Comparing maximum atomic spin moment, lattice parameter c, volume per atom and band gap on the k-point mesh among crystals of space group Pbam that contain antimony

The table summarizes PBE+U results from VASP 6.6.1 for the maximum atomic spin moment, lattice parameter c, volume per atom and band gap on the k-point mesh of 8 crystals of space group Pbam that contain antimony. Zero stands for any gap under 0.1 eV.

| crystal | max. spin moment of an atom (μB) | c (Å) | volume per atom (Å³) | gap on the k-point mesh (eV) |
|---|---|---|---|---|
| V2In2Sb2O9 | 1.9 | 6.273 | 14.88 | 1.56 |
| Cr4Sb2O9 | 3.1 | 6.172 | 13.54 | 0.41 |
| Mn2Ga2Sb2O9 | 3.8 | 5.882 | 13.99 | 1.45 |
| Mn4Sb2O9 | 4.2 | 6.188 | 13.93 | 0.00 |
| Al2Fe2Sb2O9 | 4.3 | 5.926 | 13.18 | 2.03 |
| Ca3Gd2In2Sb6 | 6.9 | 4.392 | 30.34 | 0.00 |
| Gd5Cd2Sb6 | 7.0 | 4.398 | 29.20 | 0.00 |
| Gd5Al2Sb6 | 7.1 | 4.275 | 28.34 | 0.00 |

The lattice parameter c spans from 4.275 Å for Gd5Al2Sb6 up to 6.273 Å for V2In2Sb2O9. There is a general trend for the maximum atomic spin moment to be smaller where the lattice parameter c is larger. Not every crystal follows this pattern. Compare Mn4Sb2O9 and Cr4Sb2O9, whose lattice parameter c values are 6.188 Å and 6.172 Å, respectively. Although the lattice parameter c of Mn4Sb2O9 is larger, its maximum atomic spin moment (4.2 μB) is larger than that of Cr4Sb2O9 (3.1 μB). On average, the lattice parameter c comes to 6.088 Å for the 5 crystals that contain oxygen and to 4.355 Å for the others.